For 8 silicon vacancies, the maximum gap near the Fermi level, defect formation energy and maximum atomic spin moment were calculated with r2SCAN in the unnamed code. The results follow.

\begin{tabular}{lrrrrr}
\hline
crystal & crystal structure & defect & max. gap near the Fermi level (eV) & defect formation energy (eV) & max. spin moment of an atom (μB) \\
\hline
MgSiO3 & R3c & Si vacancy, cell of 39 atoms & 5.792 & 13.88 & 0.5 \\
Si2GeN4 & Imma & Si vacancy (4-fold site), cell of 55 atoms & 1.717 & 10.78 & 0.5 \\
HfSiO4 & I4\_1/amd & Si vacancy, cell of 35 atoms & 4.222 & 15.96 & 0.8 \\
Si3SnO8 & Immm & Si vacancy (site 1 of 2), cell of 47 atoms & 4.294 & 13.76 & 0.4 \\
SnSiO4 & P-42\_1m & Si vacancy, cell of 23 atoms & 2.365 & 14.58 & 0.6 \\
ZrHfSi2O8 & I-4m2 & Si vacancy (site 2 of 2), cell of 35 atoms & 3.602 & 16.01 & 0.8 \\
SiC & R3m & Si vacancy (site 2 of 5), cell of 69 atoms & 0.785 & 8.05 & 0.4 \\
SiGeO4 & C2 & Si vacancy, cell of 35 atoms & 1.928 & 15.26 & 0.7 \\
\hline
\end{tabular}

The defect formation energy ranges from 8.05 eV for the Si vacancy in SiC to 16.01 eV for the Si vacancy in ZrHfSi2O8. The maximum atomic spin moment and the defect formation energy broadly increase together across the table. The trend does not hold for the Si vacancy in Si2GeN4 against the Si vacancy in Si3SnO8. Although the Si vacancy in Si2GeN4 has a larger maximum atomic spin moment, 0.5 μB compared with 0.4 μB, its defect formation energy of 10.78 eV is lower than the 13.76 eV of the Si vacancy in Si3SnO8. The defects are neutral. Their energies refer to atoms exchanged with the pure elements.